### Change in volume per atom, density of states near the Fermi level and distance to the site's neighbours for a set of point defects in crystals that contain silicon

Listed here are 12 point defects in crystals that contain silicon together with their change in volume per atom, density of states near the Fermi level and distance to the site's neighbours, each obtained from a PBEsol calculation in VASP.

| crystal | crystal structure | defect | change in volume (%) | DOS within 0.4 eV of the Fermi level (states/eV per atom) | mean distance to neighbours (Å) |
|---|---|---|---|---|---|
| SiSn | P3m1 | 5.56% Mg | 1.388 | 0.24 | 2.657 |
| W3MoSi8 | Cmmm | 12.5% Ge | 1.430 | 0.15 | 2.650 |
| Co3Si | P6_3/mmc | Ni-doped, cell of 24 atoms | 0.172 | 1.34 | 2.433 |
| Zr2Si | I4/mcm | 25% Ta | −4.889 | 0.46 | 3.129 |
| Si2GeC | Pmn2_1 | 25% P | 8.507 | 0.12 | 2.285 |
| Pd2SiGe | Pmn2_1 | 12.5% In | 1.052 | 0.27 | 2.749 |
| WSi2 | I4/mmm | 5.56% Ni, −3.6% biaxial strain in the (001) plane | 1.056 | 0.29 | 2.551 |
| TiNbSi2 | Immm | 10% As, +0.5% biaxial strain in the (001) plane | −0.076 | 0.51 | 2.859 |
| TiSi2 | Fddd | Zr-doped, cell of 36 atoms | 1.582 | 0.36 | 2.724 |
| PdPtSi2 | Pmn2_1 | 12.5% Ga | 0.529 | 0.23 | 2.632 |
| TaSiC2 | P3m1 | 25% V | −2.979 | 0.29 | 1.945 |
| Si5Ge4Sn | R3m | 8.33% Sb | 1.592 | 0.18 | 2.604 |

The density of states near the Fermi level and the change in volume per atom tend to move in opposite directions: a higher density of states near the Fermi level usually comes with a smaller change in volume per atom. Zr-doped TiSi2 goes against this trend. Its density of states near the Fermi level is higher than that of PdPtSi2 with 12.5% Ga, 0.36 states/eV per atom against 0.23 states/eV per atom. Yet its change in volume per atom is larger, 1.582 % against 0.529 %. The change in volume per atom is largest for Si2GeC with 25% P and smallest for Zr2Si with 25% Ta, with values of 8.507 % and −4.889 %.